### Results for crystals with the half-Heusler structure that contain gold: lattice parameter a and density

For 10 crystals with the half-Heusler structure that contain gold, lattice parameter a and density were calculated with r2SCAN using VASP. The results are given below.

| crystal | a (Å) | density (g/cm³) |
|---|---|---|
| HfGaAu | 6.21 | 12.3 |
| HfInAu | 6.42 | 12.3 |
| HfAlAu | 6.24 | 11.0 |
| ZnAuAs | 6.15 | 9.6 |
| TiInAu | 6.29 | 9.6 |
| TiGaAu | 6.05 | 9.4 |
| ScAuSn | 6.47 | 8.8 |
| MnAuSi | 5.99 | 8.7 |
| YAlAu | 6.58 | 7.3 |
| MgAlAu | 6.18 | 7.0 |

Of the crystals listed, 3 contain hafnium. Their mean density is 11.9 g/cm³, against 8.6 g/cm³ for the others. In this table, lattice parameter a and density appear unrelated.